## Crystals with the rock-salt structure: lattice parameter a and maximum zone-centre phonon frequency without LO shift

All entries are calculated values: the lattice parameter a and maximum zone-centre phonon frequency without LO shift of 11 crystals with the rock-salt structure, computed with PBE using GPAW 26.7.0.

| crystal | a (Å) | max. phonon at Γ, no LO shift (cm⁻¹) |
|---|---|---|
| AgI | 6.17 | 50.5 |
| CsBr | 7.39 | 63.9 |
| SnAs | 5.80 | 81.1 |
| SnP | 5.58 | 117.7 |
| AsTe | 5.92 | 134.7 |
| LaTe | 6.48 | 146.5 |
| ZrAs | 5.46 | 227.0 |
| YS | 5.52 | 282.0 |
| ZrSi | 5.40 | 348.2 |
| ZrN | 4.58 | 480.2 |
| TaB | 4.60 | 582.9 |

No crystal in the table exceeds the lattice parameter a of CsBr (7.39 Å), and none falls below that of ZrN (4.58 Å). Maximum zone-centre phonon frequency without LO shift and lattice parameter a are negatively correlated in this set: crystals whose maximum zone-centre phonon frequency without LO shift is higher mostly have a smaller lattice parameter a. The trend does not hold for LaTe and SnAs. Although the maximum zone-centre phonon frequency without LO shift of LaTe, 146.5 cm⁻¹, is higher than that of SnAs, 81.1 cm⁻¹, the lattice parameter a of LaTe (6.48 Å) is larger than that of SnAs (5.80 Å). Separating the 3 crystals that contain zirconium from the others gives mean lattice parameters a of 5.15 Å and 5.93 Å, respectively.